Density of states near the Fermi level, maximum atomic spin moment, mean nearest-neighbour distance and work function of films with (110) faces that contain rhodium, calculated values

Calculated density of states near the Fermi level, maximum atomic spin moment, mean nearest-neighbour distance and work function of 12 films with (110) faces that contain rhodium are collected in the table. All values were obtained with PBEsol in VASP.

```
crystal         crystal structure                     film  DOS within 0.2 eV of the Fermi level (states/eV per atom)  max. spin moment of an atom (μB)  mean nearest-neighbour distance (Å)  work function (eV)
MgFeRh2(110)                    –   8 Å, Mg at the surface                                                       0.76                              3.02                                2.505                4.20
TiMnRh2(110)                    –   8 Å, Ti at the surface                                                       0.74                              3.47                                2.569                4.62
AlCo2Rh(110)                 Pmmm                    6.3 Å                                                       1.24                              1.45                                2.498                4.91
TiFeRh2(110)                    –   8 Å, Ti at the surface                                                       1.03                              2.96                                2.572                4.57
FeRh(110)               CsCl type                    8.4 Å                                                       0.89                              3.19                                2.526                4.95
FePdRh2(110)                    –   8 Å, Fe at the surface                                                       1.37                              3.16                                2.569                4.87
MnRh(110)                       –   8 Å, Mn at the surface                                                       1.06                              3.71                                2.526                4.67
MnRh2Re(110)                    –   8 Å, Re at the surface                                                       1.22                              2.91                                2.576                5.23
NiRh4(110)                      –  13 Å, Ni at the surface                                                       1.55                              0.48                                2.546                4.79
MnFeRh2(110)                    –   8 Å, Fe at the surface                                                       1.09                              3.23                                2.532                4.91
Mn2Fe3Rh5(110)                  –  10 Å, Mn at the surface                                                       1.02                              3.73                                2.531                4.69
V2RhIr(110)                     –   8 Å, Rh at the surface                                                       1.24                              0.16                                2.547                4.69
```

The mean nearest-neighbour distance spans from 2.498 Å for AlCo2Rh(110) to 2.576 Å for MnRh2Re(110). No systematic trend connects the density of states near the Fermi level with the mean nearest-neighbour distance in the table.